**Calculated mean nearest-neighbour distance, band gap and density of crystals of space group Cm that contain phosphorus**

The table below lists the calculated mean nearest-neighbour distance, band gap and density of 7 crystals of space group Cm that contain phosphorus. All values were obtained with PBE in Quantum ESPRESSO.

| crystal | mean nearest-neighbour distance (Å) | band gap (eV) | density (g/cm³) |
|---|---|---|---|
| Nb6AsP5 | 2.5434 | 0.00 | 6.691 |
| Al4Sb3P | 2.5420 | 0.65 | 3.804 |
| TaNbP2 | 2.5377 | 0.00 | 8.739 |
| GaInAsP | 2.4692 | 0.17 | 4.830 |
| Y2In3BP6 | 2.4107 | 0.30 | 4.135 |
| AlGa3AsP3 | 2.3949 | 1.42 | 3.889 |
| Bi3SbPClO4 | 2.3470 | 1.03 | 7.611 |

There is a broad tendency for the mean nearest-neighbour distance to be smaller in crystals whose band gap is larger. The trend does not hold for Al4Sb3P and GaInAsP. Although the band gap of Al4Sb3P, 0.65 eV, is larger than that of GaInAsP, 0.17 eV, its mean nearest-neighbour distance is larger, at 2.5420 Å against 2.4692 Å.

The band gaps reported here come from PBE, which usually gives smaller values than measurement.